## Calculated minimum optical phonon frequency, density and maximum zone-centre phonon frequency without LO shift of crystals that contain indium

For 12 crystals that contain indium, we report the minimum optical phonon frequency, density and maximum zone-centre phonon frequency without LO shift as obtained from calculations with PBEsol, run in SIESTA.

```
crystal	structure	min. optical phonon at Γ (cm⁻¹)	density (g/cm³)	max. phonon at Γ, no LO shift (cm⁻¹)
In2Cd	antifluorite	92.5	7.076	127.77
InBi	wurtzite	17.6	6.987	152.17
GaInSe2	P4/mmm	45.6	6.121	158.14
InAg	WC type	78.2	9.255	167.60
In2SbAs	R3m	35.8	5.578	207.83
YZnIn	Imma	50.9	7.001	227.73
InCu6Sn	P4/mmm	103.8	9.281	235.88
GaIn2SbAs2	P3m1	37.3	5.504	247.12
In3SbAsP	P3m1	33.1	5.341	303.94
In3AsP2	I-4m2	53.6	4.973	317.33
Li2InCd	Heusler	99.8	5.629	360.02
InBAsP	Pmm2	84.4	5.057	604.62
```

Among the crystals listed, the highest density belongs to InCu6Sn (9.281 g/cm³) and the lowest density to In3AsP2 (4.973 g/cm³). Looking at the density and the maximum zone-centre phonon frequency without LO shift side by side, one tends to fall as the other rises: a higher density mostly comes with a lower maximum zone-centre phonon frequency without LO shift.

An example that runs the other way is InCu6Sn, whose density of 9.281 g/cm³ is higher than the 6.987 g/cm³ of InBi, while its maximum zone-centre phonon frequency without LO shift, 235.88 cm⁻¹, is higher than the 152.17 cm⁻¹ found for InBi. Taken together, the 5 crystals in the table that contain arsenic reach a mean density of 5.291 g/cm³, while the others average 7.336 g/cm³. With densities of 4.973 g/cm³ and 5.057 g/cm³, In3AsP2 and InBAsP are almost alike in this respect, yet their maximum zone-centre phonon frequencies without LO shift differ clearly, at 317.33 cm⁻¹ and 604.62 cm⁻¹.